**Crystals of space group P-6m2: bulk modulus, volume per atom and density**

The following 8 crystals of space group P-6m2 were calculated with PBEsol in Quantum ESPRESSO 7.5, and the table gives their bulk modulus, volume per atom and density.

| crystal | bulk modulus (GPa) | volume per atom (Å³) | density (g/cm³) |
|---|---|---|---|
| Li7Zn | 18.8 | 17.6 | 1.346 |
| VMo3N4 | 374.9 | 9.5 | 8.625 |
| TiTa2CN2 | 311.7 | 10.5 | 11.849 |
| Ta2MoN3 | 362.6 | 10.4 | 13.302 |
| ScTi7 | 108.3 | 17.4 | 4.540 |
| OsRe7 | 399.8 | 14.5 | 21.447 |
| Ta2WCN2 | 357.1 | 10.6 | 15.269 |
| Pb3Te2Se | 46.2 | 31.9 | 8.295 |

There is a tendency for the density to be higher in crystals whose bulk modulus is higher, with some exceptions. A counterexample is VMo3N4 against Ta2WCN2: its bulk modulus is higher (374.9 GPa against 357.1 GPa), but its density of 8.625 g/cm³ is lower than the 15.269 g/cm³ of Ta2WCN2. Of the crystals listed, OsRe7 has the highest density, at 21.447 g/cm³, and Li7Zn the lowest, at 1.346 g/cm³.